Table lists 8 crystals of space group C2/c that contain oxygen with volume per atom, density, maximum zone-centre phonon frequency without LO shift and lattice parameter c, calculated with SevenNet-0 in SevenNet.

```
crystal,volume per atom (Å³),density (g/cm³),"max. phonon at Γ, no LO shift (cm⁻¹)",c (Å)
SrZnSi2O6,12.127,4.179,1008.5,5.3319
CuSi2SnO6,13.241,4.194,1021.6,5.5040
Ca2TeO5,13.269,4.501,686.1,7.3189
ZnCdSi2O6,11.829,4.632,987.2,5.4021
Li2PbO2,15.079,5.574,710.6,5.8432
CeSnO4,13.378,6.678,614.7,5.2463
AlAuO3,11.583,7.798,654.0,5.9031
InAuO3,14.219,8.403,538.1,6.7945
```

In most rows a higher maximum zone-centre phonon frequency without LO shift goes with a lower density. CuSi2SnO6 and SrZnSi2O6 go against the trend. Maximum zone-centre phonon frequency without LO shift: 1021.6 cm⁻¹ and 1008.5 cm⁻¹. Density: 4.194 g/cm³ and 4.179 g/cm³, so the density of CuSi2SnO6 is higher.